## Results for nitrogen-doped crystals: substitution energy, maximum gap near the Fermi level and change in volume per atom

This table contains substitution energy, maximum gap near the Fermi level and change in volume per atom of 10 nitrogen-doped crystals. The values come from PBEsol calculations run in VASP.

| crystal | crystal structure | defect | substitution energy (eV) | max. gap near the Fermi level (eV) | change in volume (%) |
|---|---|---|---|---|---|
| Ba3ZrSn2O9 | P4/mmm | N-doped, cell of 30 atoms | 5.0 | 0.470 | 0.67 |
| Cu2O | P4_2/nnm | N-doped, +0.8% biaxial strain in the (001) plane, cell of 24 atoms | 2.4 | 0.479 | −0.43 |
| AlGa2InP4 | P-4m2 | N-doped, cell of 32 atoms | 0.3 | 0.717 | −3.67 |
| SnSiO4 | Cmmm | N-doped, cell of 24 atoms | 4.4 | 0.907 | 0.88 |
| SiSn5C6 | P31m | N-doped, cell of 36 atoms | −0.4 | 1.102 | 0.31 |
| TiO2 | P4_2/mnm | N-doped, −1.2% biaxial strain in the (001) plane, cell of 24 atoms | 5.0 | 1.258 | 0.43 |
| MgTiO3 | C2/m | N-doped, cell of 30 atoms | 5.5 | 1.469 | 0.45 |
| SrLaAlO4 | I4mm | N-doped, cell of 35 atoms | 5.6 | 2.253 | 0.63 |
| LiTaO3 | Cmcm | N-doped, cell of 30 atoms | 5.3 | 2.308 | 0.56 |
| YScO3 | R32 | N-doped, cell of 30 atoms | 5.5 | 2.953 | 0.73 |

Of all entries, N-doped YScO3 shows the largest maximum gap near the Fermi level (2.953 eV) and N-doped Ba3ZrSn2O9 the smallest (0.470 eV). Crystals with a higher substitution energy tend to have a larger maximum gap near the Fermi level as well.

N-doped Ba3ZrSn2O9 and N-doped SiSn5C6 do not follow this tendency. N-doped Ba3ZrSn2O9 has the higher substitution energy (5.0 eV against −0.4 eV), but its maximum gap near the Fermi level is smaller (0.470 eV against 1.102 eV). The mean maximum gap near the Fermi level is 0.826 eV among the 3 crystals that contain tin and 1.634 eV among the rest.